### Crystals that contain lithium: formation energies

Here we look at 17 crystals that contain lithium. Their formation energies were calculated with PET-MAD-S 1.6, using UPET 0.3.1, and are given in the table. Only the mean atomic mass is not a calculated result here. It follows from the formula alone.

| crystal | mean atomic mass (u) | formation energy (eV/atom) |
|---|---|---|
| LiBi (NiAs type) | 108 | −0.21 |
| Li2AuBi (F-43m) | 105 | −0.47 |
| LiAuPd2 (Heusler) | 104 | −0.30 |
| Li2InPb (I4/mmm) | 84 | −0.33 |
| LiGaTe2 (P4/mmm) | 83 | −0.29 |
| Li2AgPb (F-43m) | 82 | −0.31 |
| Li5Sn7 (I4mm) | 72 | −0.15 |
| Li3LaSbP (P3m1) | 52 | −1.05 |
| Li4CuAgAs2 (R3m) | 44 | −0.52 |
| Li5Bi (R32) | 41 | −0.33 |
| Li2GeSeS2 (Cc) | 38 | −1.00 |
| LiCuHBr (P3m1) | 38 | −0.40 |
| LiCdF3 (cubic perovskite) | 35 | −2.34 |
| Li4BrCl3 (P4/mmm) | 27 | −1.71 |
| Li3Zn (Fm-3m) | 22 | −0.09 |
| Na5Li (P-3m1) | 20 | 0.02 |
| NaLiH4N2 (Fdd2) | 8 | −0.46 |

In this table we could not see any clear relation between the formation energy and the mean atomic mass. Na5Li comes out with the highest formation energy in the table, 0.02 eV/atom, while LiCdF3 has the lowest, −2.34 eV/atom.